For 13 crystals of four elements, GPAW calculations at the revPBE level give the volume per atom and effective electron mass shown below.

```
crystal,structure,volume per atom (Å³),electron mass (mₑ)
Al3GaSb3As,R3m,28.923,0.123
Al3GaSbAs3,R3m,25.661,0.075
MgPb2SeS2,Immm,25.539,0.242
ZnCdSeS,Pmm2,25.296,0.108
LaPb2PO6,Fm-3m,13.970,0.328
Al2GaInN4,P3m1,12.501,0.178
ScAl2GaN4,P3m1,12.189,0.269
LaAl2BiO6,R32,11.387,0.343
LaYAl2O6,R32,11.046,1.444
Li2TaSbO6,R3,10.987,0.667
LuAl2GaO6,R3,10.538,0.350
Al2GaInO6,R3,10.350,0.276
ScAlGaN3,Imm2,10.145,0.510
```

Volume per atom ranges from 10.145 Å³ for ScAlGaN3 to 28.923 Å³ for Al3GaSb3As. As effective electron mass rises, volume per atom mostly falls. Against this tendency, the effective electron mass of LaYAl2O6 exceeds that of Al2GaInO6 (1.444 mₑ against 0.276 mₑ), while its volume per atom is larger: 11.046 Å³ against 10.350 Å³.